The density of states near the Fermi level and work function of films with (11-20) faces, as calculated

For 8 films with (11-20) faces, I calculated the density of states near the Fermi level and work function with r2SCAN in VASP, and the results are in the table below. Relaxation of the structures was done earlier, with PBE.

| crystal | crystal structure | film | DOS within 0.2 eV of the Fermi level (states/eV per atom) | work function (eV) |
|---|---|---|---|---|
| Ru2N(11-20) | R-3m | 5.5 Å | 0.790 | 5.6 |
| Sb(11-20) | R-3m | 4.4 Å | 0.285 | 4.5 |
| CoNiPd(11-20) | P3m1 | 3.9 Å | 0.913 | 4.4 |
| NaSn2As2(11-20) | R-3m | 4.1 Å | 0.417 | 4.4 |
| TaNbN2(11-20) | P-6m2 | 4.4 Å | 0.851 | 4.1 |
| RuMo(11-20) | WC type | 4.2 Å | 1.167 | 4.0 |
| InAg(11-20) | WC type | 9.7 Å | 0.358 | 4.0 |
| ZrHfCN(11-20) | P3m1 | 9.6 Å | 0.397 | 3.6 |

For these crystals, the work function does not follow the density of states near the Fermi level in any obvious way. Ru2N(11-20) has the largest work function in the table, at 5.6 eV, and ZrHfCN(11-20) the smallest, at 3.6 eV.